Computed density, formation energy and Fermi velocity of crystals that contain silicon

Below are calculated density, formation energy and Fermi velocity for 6 crystals that contain silicon. The calculations used PBEsol and ran in Quantum ESPRESSO 7.5.

```
crystal             density (g/cm³)  formation energy (eV/atom)  mean Fermi velocity (×10⁵ m/s)
PtSi (zinc blende)              9.6                     -0.3550                           9.594
TaSiC2 (R-3m)                  10.0                      0.0580                           6.725
CoSi (zinc blende)              4.6                      0.4167                           5.844
TiSi (P6_3/mmc)                 3.1                     -0.0625                           3.198
MoSiC2 (R3m)                    5.4                      0.2806                           3.131
TiSi (CsCl type)                4.3                     -0.3493                           2.571
```

The Fermi velocity and the formation energy show no clear link in this table. At the top for formation energy stands CoSi, with 0.4167 eV/atom. At the bottom stands PtSi, with -0.3550 eV/atom.